Maximum atomic spin moment, density of states near the Fermi level and degree of spin polarisation near the Fermi level of crystals of three elements

Listed here are 18 crystals of three elements together with their maximum atomic spin moment, density of states near the Fermi level and degree of spin polarisation near the Fermi level, each obtained from an r2SCAN calculation in the unnamed code.

<table>
<tr><th>crystal</th><th>max. spin moment of an atom (μB)</th><th>DOS within 0.2 eV of the Fermi level (states/eV per atom)</th><th>degree of spin polarisation (%)</th></tr>
<tr><td>SrNiO2 (Cmcm)</td><td>1.52</td><td>0.35</td><td>99</td></tr>
<tr><td>NiMoO3 (R-3)</td><td>1.49</td><td>0.30</td><td>77</td></tr>
<tr><td>KPrH2 (P-3m1)</td><td>2.49</td><td>1.12</td><td>69</td></tr>
<tr><td>Al2Ni5Pd (I4/mmm)</td><td>0.39</td><td>0.57</td><td>64</td></tr>
<tr><td>Ni3Ag4Rh (R3m)</td><td>0.83</td><td>0.77</td><td>56</td></tr>
<tr><td>VCd2Ge (P4/mmm)</td><td>2.46</td><td>0.56</td><td>56</td></tr>
<tr><td>AlFe3C (Pm-3m)</td><td>1.95</td><td>0.74</td><td>50</td></tr>
<tr><td>CaNdMg4 (F-43m)</td><td>3.74</td><td>1.35</td><td>44</td></tr>
<tr><td>ThFe2H2 (P6/mmm)</td><td>2.45</td><td>0.53</td><td>31</td></tr>
<tr><td>NbNiGe2 (P4/nmm)</td><td>0.44</td><td>0.42</td><td>31</td></tr>
<tr><td>TiNbCo4 (F-43m)</td><td>1.51</td><td>1.08</td><td>30</td></tr>
<tr><td>VSi3C4 (P3m1)</td><td>0.63</td><td>0.15</td><td>30</td></tr>
<tr><td>YTiSi (P4/nmm)</td><td>0.69</td><td>0.45</td><td>29</td></tr>
<tr><td>Mn3Ge2Sn (P6/mmm)</td><td>2.53</td><td>0.42</td><td>22</td></tr>
<tr><td>V2AgSb3 (P-4m2)</td><td>1.32</td><td>0.32</td><td>14</td></tr>
<tr><td>Sc2AlCo (P4/mmm)</td><td>1.46</td><td>0.46</td><td>12</td></tr>
<tr><td>Nb4CrN5 (I4/mmm)</td><td>2.49</td><td>0.39</td><td>8</td></tr>
<tr><td>Mn3ZnGe2 (P6/mmm)</td><td>2.99</td><td>0.40</td><td>4</td></tr>
</table>

The maximum atomic spin moment ranges from 0.39 μB for Al2Ni5Pd to 3.74 μB for CaNdMg4. For the crystals listed, the density of states near the Fermi level and the maximum atomic spin moment appear to be unrelated in any clear way.